Table of net spin moments per atom for crystals of space group C2 that contain oxygen

VASP calculations at the r2SCAN level gave the net spin moments per atom of the 12 crystals of space group C2 that contain oxygen listed here. Structure relaxation was done separately, with PBE+U. Unlike the other columns, the mean atomic mass follows directly from the formula.

\begin{tabular}{lrr}
\hline
crystal & mean atomic mass (u) & net moment per atom (μB) \\
\hline
Ni4W3MoO16 & 47.4 & 0.000 \\
SrCo2Si2O8 & 30.0 & 0.615 \\
La8Co4O17 & 55.8 & 0.345 \\
Sr6Y2Fe4O15 & 43.2 & 0.000 \\
LiV2GaO7 & 26.4 & 0.000 \\
Na2Ni2O3F2 & 27.7 & 0.000 \\
Li4VCr3O8 & 22.7 & 0.063 \\
BaCoPO5 & 38.4 & 0.167 \\
Na2Mn3Te3O16 & 35.4 & 0.375 \\
YV2O6 & 31.9 & 0.111 \\
MgFeAs2O7 & 31.1 & 0.363 \\
Cd3Ni9O16 & 40.1 & 0.356 \\
\hline
\end{tabular}

Mean net spin moment per atom: 0.376 μB for the 3 crystals that contain cobalt, 0.141 μB for the rest. Net spin moment per atom and mean atomic mass show no clear relation in this table.